**Band gap and ionisation energy of films with (110) faces that contain sulfur from calculation**

The table lists the band gap and ionisation energy of 15 films with (110) faces that contain sulfur, calculated with HSE06@PBE in GPAW 26.7.0. The geometries were taken from an earlier relaxation with PBEsol.

```
crystal          crystal structure                     film  band gap (eV)  ionisation energy (eV)
Li2S(110)             antifluorite                    8.0 Å           4.50                     6.1
SrS(110)                         –   8 Å, Sr at the surface           3.21                     4.9
Zn5Se3S2(110)                    –   10 Å, S at the surface           2.83                     6.4
MgS(110)                 rock salt                   20.1 Å           2.81                     5.8
CsKS(110)             half-Heusler                    8.2 Å           2.52                     4.0
Cd5Se2S3(110)                    –  10 Å, Se at the surface           2.25                     6.3
InAgS2(110)                  I-42d                    8.2 Å           2.21                     6.6
HfSnS4(110)                   Imma                   10.2 Å           1.98                     6.8
SnSeS(110)                    Imma                    5.3 Å           1.87                     6.3
Pb2SeS(110)                 P4/mmm                    6.0 Å           1.80                     4.6
Cd3Te2S(110)                     –   14 Å, S at the surface           1.54                     5.8
HgS(110)                         –   10 Å, S at the surface           1.29                     6.1
Hg5Se2S3(110)                    –  10 Å, Se at the surface           1.19                     5.8
MgCdS2(110)                 P4/mmm                   15.9 Å           1.14                     5.4
Sn3TeSe3S2(110)                  –   8 Å, Te at the surface           0.95                     5.8
```

The band gap does not follow the ionisation energy in any clear way here.